We computed the volume per atom and density of 15 crystals of space group Pnma at the PET-MAD-S 1.6 level in UPET 0.3.1, and the table gathers the values.

| crystal | volume per atom (Å³) | density (g/cm³) |
|---|---|---|
| PbAs2S4 | 23.860 | 4.825 |
| HfIn | 21.941 | 11.099 |
| ZrAs2 | 19.294 | 6.916 |
| ZrP2 | 16.792 | 5.049 |
| BaO2 | 16.599 | 5.646 |
| TaAsO5 | 15.780 | 5.049 |
| Ni3Sn2 | 14.839 | 9.255 |
| MoP | 14.485 | 7.275 |
| LaLuO3 | 14.440 | 8.323 |
| TiNiSi | 13.011 | 5.728 |
| MgNi2P | 12.541 | 5.715 |
| AlNi | 11.852 | 6.002 |
| CaH2 | 11.790 | 1.976 |
| Ni2Ge | 11.543 | 9.112 |
| HfO2 | 9.915 | 11.750 |

We find no clear relation between the density and the volume per atom in this table. To obtain the density, we divide the mean atomic mass by the volume per atom and, for a mass in u and a volume in Å³, multiply by 1.6605 to express the result in g/cm³. Splitting the table, we find a mean volume per atom of 19.645 Å³ for the 3 crystals that contain arsenic and of 14.146 Å³ for all others.